**Table of maximum gap near the Fermi level and maximum shift of a host atom for lithium interstitials in crystals that contain germanium**

Calculated maximum gap near the Fermi level and maximum shift of a host atom of 12 lithium interstitials in crystals that contain germanium. Method r2SCAN, program VASP.

```json
[
  {"crystal": "Si5GeN8", "crystal structure": "Pm", "defect": "Li interstitial, cell of 29 atoms", "max. gap near the Fermi level (eV)": 4.5, "max. shift of a host atom (Å)": 0.26},
  {"crystal": "Si3Ge3N8", "crystal structure": "P3", "defect": "Li interstitial, cell of 29 atoms", "max. gap near the Fermi level (eV)": 3.6, "max. shift of a host atom (Å)": 0.18},
  {"crystal": "Ge2SiN4", "crystal structure": "I-42d", "defect": "Li interstitial, cell of 29 atoms", "max. gap near the Fermi level (eV)": 2.8, "max. shift of a host atom (Å)": 0.22},
  {"crystal": "SiGeSn2O8", "crystal structure": "I-4", "defect": "Li interstitial, cell of 25 atoms", "max. gap near the Fermi level (eV)": 2.3, "max. shift of a host atom (Å)": 0.24},
  {"crystal": "Si2Ge3SnN8", "crystal structure": "Imm2", "defect": "Li interstitial, cell of 29 atoms", "max. gap near the Fermi level (eV)": 2.3, "max. shift of a host atom (Å)": 0.27},
  {"crystal": "GeC", "crystal structure": "zinc blende", "defect": "Li interstitial, cell of 33 atoms", "max. gap near the Fermi level (eV)": 1.8, "max. shift of a host atom (Å)": 0.08},
  {"crystal": "Si9Ge", "crystal structure": "Cm", "defect": "Li interstitial, cell of 31 atoms", "max. gap near the Fermi level (eV)": 0.9, "max. shift of a host atom (Å)": 0.08},
  {"crystal": "Si6Ge", "crystal structure": "C2/m", "defect": "Li interstitial, cell of 29 atoms", "max. gap near the Fermi level (eV)": 0.7, "max. shift of a host atom (Å)": 0.09},
  {"crystal": "SiGe", "crystal structure": "P6_3mc", "defect": "Li interstitial, cell of 33 atoms", "max. gap near the Fermi level (eV)": 0.5, "max. shift of a host atom (Å)": 0.06},
  {"crystal": "Si5Ge2C", "crystal structure": "I-4", "defect": "Li interstitial, cell of 33 atoms", "max. gap near the Fermi level (eV)": 0.5, "max. shift of a host atom (Å)": 0.13},
  {"crystal": "Ge", "crystal structure": "P6_3/mmc", "defect": "Li interstitial, cell of 33 atoms", "max. gap near the Fermi level (eV)": 0.2, "max. shift of a host atom (Å)": 0.06},
  {"crystal": "SiGe3", "crystal structure": "P3m1", "defect": "Li interstitial, cell of 37 atoms", "max. gap near the Fermi level (eV)": 0.2, "max. shift of a host atom (Å)": 0.06}
]
```

Crystals that contain nitrogen (4 of them) average 0.23 Å in maximum shift of a host atom, against 0.10 Å for the others. Crystals with a larger maximum gap near the Fermi level mostly have a larger maximum shift of a host atom. Against the trend, the Li interstitial in Si3Ge3N8 has a larger maximum gap near the Fermi level than the Li interstitial in Si2Ge3SnN8, 3.6 eV against 2.3 eV, while its maximum shift of a host atom of 0.18 Å is smaller than the 0.27 Å of the Li interstitial in Si2Ge3SnN8. Likewise, the Li interstitial in GeC has a larger maximum gap near the Fermi level than the Li interstitial in Si5Ge2C (1.8 eV against 0.5 eV) but a smaller maximum shift of a host atom (0.08 Å against 0.13 Å).